# Calculated densities of states near the Fermi level for crystals of space group P6_3/mmc

Below are densities of states near the Fermi level of 13 crystals of space group P6_3/mmc. None of the values is measured. They were computed in VASP with r2SCAN+rVV10. Before these calculations, each structure was relaxed with PBE. The mean atomic mass column needs no calculation. The formula alone fixes it.

```
crystal  mean atomic mass (u)  DOS within 0.2 eV of the Fermi level (states/eV per atom)
ZrNb2C                   72.3                                                        0.9
Co3Ir                    92.3                                                        0.8
CsCuCl3                  60.6                                                        0.7
TiSb                     84.8                                                        0.7
Nb2RuC                   74.7                                                        0.6
InNiAu                  123.5                                                        0.5
TiAs                     61.4                                                        0.5
TiP                      39.4                                                        0.4
Nb2AlC                   56.2                                                        0.4
VN                       32.5                                                        0.4
Mg3Au                    67.5                                                        0.3
Zr2CS                    56.6                                                        0.2
TiC                      29.9                                                        0.1
```

At the top of the density of states near the Fermi level range is ZrNb2C, with 0.9 states/eV per atom. At the bottom is TiC, with 0.1 states/eV per atom. The mean atomic mass and the density of states near the Fermi level tend to rise together. Crystals with a higher mean atomic mass mostly have a higher density of states near the Fermi level. Compare InNiAu with ZrNb2C. The mean atomic mass of InNiAu is higher, at 123.5 u against 72.3 u. The density of states near the Fermi level of InNiAu is lower, at 0.5 states/eV per atom against 0.9 states/eV per atom. This breaks the trend. Another departure involves Zr2CS and VN. With 56.6 u, Zr2CS exceeds the 32.5 u of VN in mean atomic mass. The density of states near the Fermi level of Zr2CS still does not follow. At 0.2 states/eV per atom, it is lower than the 0.4 states/eV per atom of VN. Take TiP 0.4 states/eV per atom, TiAs 0.5 states/eV per atom, TiSb 0.7 states/eV per atom. Only one element differs, each a row further down the same group. The density of states near the Fermi level grows at every step.